Calculated outward shift of the neighbours, maximum shift of a host atom and defect formation energy for point defects in crystals that contain cobalt

Below are outward shift of the neighbours, maximum shift of a host atom and defect formation energy for 8 point defects in crystals that contain cobalt. The values come from PBE calculations run in the unnamed plane-wave code.

| crystal | crystal structure | defect | mean outward shift of neighbours (Å) | max. shift of a host atom (Å) | defect formation energy (eV) |
|---|---|---|---|---|---|
| Co4NiSi10 | C2/m | Si vacancy (site 5 of 5), cell of 29 atoms | -0.110 | 0.166 | 2.18 |
| Al2CoRu | Heusler | Ru vacancy, cell of 31 atoms | -0.045 | 0.045 | 1.60 |
| VCoSi | half-Heusler | V-on-Si antisite, cell of 24 atoms | -0.034 | 0.050 | 3.61 |
| Co3NiSi8 | Pmmm | Si vacancy (next to 3 Co, 1 Ni and 6 Si), cell of 23 atoms | -0.016 | 0.132 | 2.09 |
| Co3Ni3P4 | Pmm2 | P-on-Co antisite (site 2 of 2), cell of 30 atoms | -0.013 | 0.303 | 2.71 |
| Na2CoSnO4 | C2/m | Co vacancy, cell of 31 atoms | 0.229 | 0.306 | 0.52 |
| CoCl2 | – | Cl vacancy, sheet, cell of 35 atoms | 0.271 | 0.275 | 1.81 |
| Zn5CoO6 | Cm | Zn vacancy (site 2 of 5), cell of 35 atoms | 0.334 | 0.715 | 2.65 |

Maximum shift of a host atom and outward shift of the neighbours tend to rise together. A larger maximum shift of a host atom usually comes with a larger outward shift of the neighbours. Against the trend, the Si vacancy in Co4NiSi10 has a larger maximum shift of a host atom than the V-on-Si antisite in VCoSi, 0.166 Å against 0.050 Å, and an outward shift of the neighbours that is smaller, -0.110 Å against -0.034 Å. 0.334 Å for the Zn vacancy in Zn5CoO6 is the largest outward shift of the neighbours listed. The smallest is -0.110 Å, for the Si vacancy in Co4NiSi10. The defects are neutral. Their energies refer to atoms exchanged with the pure elements.